## Germanium vacancies: maximum shift of a host atom and outward shift of the neighbours

The table lists the maximum shift of a host atom and outward shift of the neighbours of 17 germanium vacancies, calculated with PET-OMat-S in UPET.

```
crystal	crystal structure	defect	max. shift of a host atom (Å)	mean outward shift of neighbours (Å)
ZrHfGe2O8	I-4	Ge vacancy (site 1 of 2), cell of 23 atoms	0.17	0.161
ZnNi2Ge	Heusler	Ge vacancy, cell of 31 atoms	0.12	0.079
GeO2	P4_2/mnm	Ge vacancy, −0.5% biaxial strain in the (001) plane, cell of 23 atoms	0.09	0.060
Nb3Ge	Pm-3n	Ge vacancy, cell of 31 atoms	0.03	-0.022
Ni6SiGe	P4/mmm	Ge vacancy, cell of 31 atoms	0.04	-0.022
Hf2Ge	I4/mcm	Ge vacancy, −2% biaxial strain in the (001) plane, cell of 23 atoms	0.05	-0.037
HfGe2	Cmcm	Ge vacancy (8-fold site), cell of 29 atoms	0.20	-0.063
Ti6Ni16Ge7	Fm-3m	Ge vacancy (site 2 of 2), cell of 28 atoms	0.11	-0.115
Ge11Pb	P3m1	Ge vacancy (site 5 of 11), cell of 47 atoms	0.45	-0.150
Si11Ge	P3m1	Ge vacancy, cell of 47 atoms	0.19	-0.160
Si4Ge3Sn	P3m1	Ge vacancy (site 2 of 3), cell of 31 atoms	0.23	-0.163
Si11Ge5	Pm	Ge vacancy (site 4 of 5), cell of 31 atoms	0.55	-0.187
Si2Ge5Sn	R3m	Ge vacancy (site 4 of 5), cell of 31 atoms	0.40	-0.212
SiGe	Cc	Ge vacancy (next to 1 Ge and 3 Si), cell of 35 atoms	0.36	-0.252
Si8Ge3Sn	P3m1	Ge vacancy (site 2 of 3), cell of 35 atoms	0.63	-0.326
Si9Ge5	R3m	Ge vacancy (site 3 of 5), cell of 41 atoms	0.40	-0.342
Si4Ge5Sn	R3m	Ge vacancy (site 4 of 5), cell of 29 atoms	2.17	-0.632
```

The tendency is clear but not strict: a larger maximum shift of a host atom usually means a smaller outward shift of the neighbours. The Ge vacancy in ZrHfGe2O8 goes against this: its maximum shift of a host atom is larger than that of the Ge vacancy in Hf2Ge (0.17 Å against 0.05 Å), yet its outward shift of the neighbours is larger (0.161 Å against -0.037 Å). The trend fails for the Ge vacancy in Ge11Pb and the Ge vacancy in SiGe as well: although the Ge vacancy in Ge11Pb has the larger maximum shift of a host atom of the two (0.45 Å, compared with 0.36 Å for the Ge vacancy in SiGe), its outward shift of the neighbours of -0.150 Å is larger than the -0.252 Å of the Ge vacancy in SiGe. The largest outward shift of the neighbours in the table belongs to the Ge vacancy in ZrHfGe2O8 (0.161 Å), the smallest to the Ge vacancy in Si4Ge5Sn (-0.632 Å). Mean outward shift of the neighbours: -0.333 Å for the 4 crystals that contain tin, -0.081 Å for the rest.